# Electron affinity and minimum direct gap of films that contain selenium, calculated values

The following table holds 7 films that contain selenium together with their electron affinity and minimum direct gap, all calculated by me with PBE+D4 in CP2K 2026.2.

```
crystal	crystal structure	film	electron affinity (eV)	minimum direct gap (eV)
Cd2HgSeS2(11-20)	P3m1	4.2 Å	3.9	1.8
Cd3Se2S(110)	–	13 Å, S at the surface	4.7	1.1
Li4SeS(11-20)	R-3m	8.3 Å	2.1	3.2
Bi2SeO2(101)	I4/mmm	11.2 Å	3.3	1.4
Cd3TeSe2(110)	–	13 Å, Te at the surface	4.3	0.9
Li2In2SeS3(11-20)	–	8 Å, Se at the surface	4.1	2.2
CdSe(10-10)	wurtzite	14.9 Å	4.6	1.1
```

The electron affinity and the minimum direct gap tend to move in opposite directions: where the electron affinity is larger, the minimum direct gap is mostly smaller. I note an exception in Li2In2SeS3(11-20) and Bi2SeO2(101): Li2In2SeS3(11-20) has the larger electron affinity (4.1 eV, against 3.3 eV for Bi2SeO2(101)), while its minimum direct gap of 2.2 eV is larger than the 1.4 eV of Bi2SeO2(101).